Table of lattice parameter b and lattice parameter c, crystals of space group Pmmn

Listed here are 6 crystals of space group Pmmn together with their lattice parameter b and lattice parameter c, each calculated with vdW-DF-C09 in SIESTA.

```
crystal  b (Å)   c (Å)
TiBrN    3.923  8.0418
CrClO    3.830  7.6034
ZrTiC2   4.526  6.3588
ZrHfN2   5.444  5.4634
HfTiN2   5.274  5.2333
HfVN2    5.299  5.0741
```

The lattice parameter c ranges from 5.0741 Å for HfVN2 to 8.0418 Å for TiBrN. The lattice parameter b and the lattice parameter c tend to move in opposite directions: where the lattice parameter b is larger, the lattice parameter c is mostly smaller. The tendency does not hold for TiBrN and CrClO. Although the lattice parameter b of TiBrN is larger (3.923 Å, compared with 3.830 Å), its lattice parameter c of 8.0418 Å is larger than the 7.6034 Å of CrClO.